**Bulk modulus and minimum optical phonon frequency in a set of crystals of space group Imm2**

This section reports calculated bulk modulus and minimum optical phonon frequency for 12 crystals of space group Imm2. All values come from PET-OMat-S calculations carried out in UPET.

```
crystal     bulk modulus (GPa)  min. optical phonon at Γ (cm⁻¹)
LaNdAl2Si2                80.3                            99.97
Al2CuAg                   98.1                            89.92
Si2GeSnC2                 92.4                            88.53
HgPb2Te3                  18.2                            14.98
HfVAsP                   134.9                           136.63
Al2GaIn2P5                71.1                            62.12
Ta5NbN6                  310.3                           150.42
ZnHg2SeS2                 51.3                            28.10
Ta2V2Si7Ge               166.4                           120.52
Si7GeC6                  173.9                           116.91
Al5As3P2                  72.5                            78.78
Al4GaAs5                  65.2                            68.52
```

At 310.3 GPa, the bulk modulus of Ta5NbN6 exceeds that of every other entry, and at 18.2 GPa, the bulk modulus of HgPb2Te3 is below all the rest. On balance, a higher bulk modulus goes with a higher minimum optical phonon frequency in this set. Si7GeC6 and HfVAsP illustrate an exception: the bulk modulus of Si7GeC6 (173.9 GPa) is higher than that of HfVAsP (134.9 GPa), but the minimum optical phonon frequency of Si7GeC6 (116.91 cm⁻¹) is lower than that of HfVAsP (136.63 cm⁻¹).